**Crystals of space group R3m: band gap, effective hole mass and effective electron mass**

The following table gathers 7 crystals of space group R3m, together with their band gap, effective hole mass and effective electron mass as calculated at the TPSS level in VASP. The crystal structures used here had been relaxed beforehand with r2SCAN. The column with the mean atomic mass is derived from the formula and does not come from the calculations.

| crystal | band gap (eV) | mean atomic mass (u) | hole mass (mₑ) | electron mass (mₑ) |
|---|---|---|---|---|
| Cd2SnPb2Se5 | 0.347 | 115 | 0.3 | 0.17 |
| Ge4SnTe2S3 | 0.359 | 76 | 0.4 | 0.28 |
| Y2CdP2Br2 | 0.514 | 73 | 1.6 | 0.23 |
| Ga5As4P | 0.812 | 68 | 0.1 | 0.05 |
| Y2MgP2Br2 | 1.308 | 61 | 1.7 | 0.40 |
| ZnS | 2.370 | 49 | 0.4 | 0.18 |
| ZnSiN2 | 0.772 | 30 | 0.6 | 0.22 |

There is a general tendency in the table for the mean atomic mass to decrease as the band gap increases. Not every pair follows the trend. Compare Y2MgP2Br2 and ZnSiN2: the band gap is 1.308 eV for Y2MgP2Br2 and 0.772 eV for ZnSiN2, while the mean atomic mass is 61 u and 30 u, so here the mean atomic mass is higher for the crystal whose band gap is larger.